# Results for point defects in crystals that contain oxygen: maximum shift of a host atom, defect formation energy and outward shift of the neighbours

The following values are calculated, not measured: maximum shift of a host atom, defect formation energy and outward shift of the neighbours for 8 point defects in crystals that contain oxygen, obtained with PET-OMAD-S in UPET.

```
crystal     crystal structure                                             defect  max. shift of a host atom (Å)  defect formation energy (eV)  mean outward shift of neighbours (Å)
ZrTi2Pb3O9                 Cm         Ti vacancy (6-fold site), cell of 29 atoms                          1.173                        12.213                                  0.22
Bi2SeO2                I4/mmm                       Bi vacancy, cell of 24 atoms                          0.155                         4.604                                  0.15
Ga4InCu3O8               Pmm2  In-on-Ga antisite (site 1 of 2), cell of 32 atoms                          0.131                         1.489                                  0.11
Si3Ge2O10                Imm2  Ge-on-Si antisite (site 1 of 2), cell of 30 atoms                          0.476                         3.555                                  0.07
Sr2TiTaO6              P4/mmm                       Sr vacancy, cell of 29 atoms                          0.097                         2.682                                  0.07
BaSrZrNbO6              F-43m                Sr-on-Ba antisite, cell of 40 atoms                          0.028                         0.102                                 -0.03
Pb2TeO5                  C2/m  Te-on-Pb antisite (site 2 of 2), cell of 32 atoms                          1.265                         0.039                                 -0.19
Ag2O                    Pn-3m                       Ag vacancy, cell of 47 atoms                          0.301                         0.293                                 -0.30
```

As a rule, though not without exceptions, a larger outward shift of the neighbours goes together with a higher defect formation energy in this table. Compare the In-on-Ga antisite in Ga4InCu3O8 with the Ge-on-Si antisite in Si3Ge2O10. The outward shift of the neighbours is 0.11 Å for the In-on-Ga antisite in Ga4InCu3O8 and 0.07 Å for the Ge-on-Si antisite in Si3Ge2O10, so it is larger for the In-on-Ga antisite in Ga4InCu3O8, yet the defect formation energy of the In-on-Ga antisite in Ga4InCu3O8, 1.489 eV, is lower than the 3.555 eV of the Ge-on-Si antisite in Si3Ge2O10. The outward shift of the neighbours ranges from -0.30 Å for the Ag vacancy in Ag2O to 0.22 Å for the Ti vacancy in ZrTi2Pb3O9. All defects considered are neutral. Their energies are given for atoms exchanged with the pure elements.